### Silicon vacancies: defect formation energy, maximum shift of a host atom and maximum gap near the Fermi level

PBEsol calculations in VASP 6.6.1 gave the defect formation energy, maximum shift of a host atom and maximum gap near the Fermi level listed here for 13 silicon vacancies.

```
crystal  crystal structure                                                                 defect  defect formation energy (eV)  max. shift of a host atom (Å)  max. gap near the Fermi level (eV)
CaMgSi                Pnma                                           Si vacancy, cell of 23 atoms                          2.17                           0.09                                0.26
Si11Sn                  Cm                            Si vacancy (site 3 of 11), cell of 23 atoms                          2.45                           0.90                                0.28
SrCaSi                Pnma                                           Si vacancy, cell of 23 atoms                          2.51                           0.17                                0.32
TiSi2C3               P3m1                             Si vacancy (site 1 of 4), cell of 47 atoms                          5.53                           1.20                                0.57
SiC                 P6_3mc                             Si vacancy (site 1 of 2), cell of 31 atoms                          7.30                           0.32                                0.63
Si4SnC5                R3m                             Si vacancy (site 4 of 4), cell of 39 atoms                          7.01                           0.32                                0.65
ZnSiAs2              I-42d    Si vacancy, −1% biaxial strain in the (001) plane, cell of 31 atoms                          3.02                           0.31                                0.73
SiGeO4                P2_1                                           Si vacancy, cell of 23 atoms                         15.37                           0.64                                2.01
SnSiO4                Cmmm  Si vacancy, +1.5% biaxial strain in the (001) plane, cell of 23 atoms                         13.52                           0.37                                2.03
Si3SnO8                 C2                             Si vacancy (site 2 of 2), cell of 23 atoms                         15.95                           0.58                                2.10
Si5GeN8                I-4                             Si vacancy (site 2 of 2), cell of 27 atoms                         10.48                           0.23                                2.55
SiO2                    P1                             Si vacancy (site 3 of 4), cell of 23 atoms                         14.40                           0.80                                3.51
Zr3SiO8              P-43m                                           Si vacancy, cell of 47 atoms                         14.54                           0.27                                3.57
```

The defect formation energy is highest for the Si vacancy in Si3SnO8, at 15.95 eV, and lowest for the Si vacancy in CaMgSi, at 2.17 eV. In most pairs of crystals, the one with the larger maximum gap near the Fermi level also has the higher defect formation energy. The Si vacancy in Si5GeN8 goes against this: its maximum gap near the Fermi level is larger than that of the Si vacancy in SiGeO4 (2.55 eV against 2.01 eV), yet its defect formation energy is lower (10.48 eV against 15.37 eV). Averaged over the 5 crystals that contain oxygen, the defect formation energy is 14.76 eV, against 5.06 eV for the remainder. The energies given are those of neutral defects, taking atoms from or giving them to the pure elements.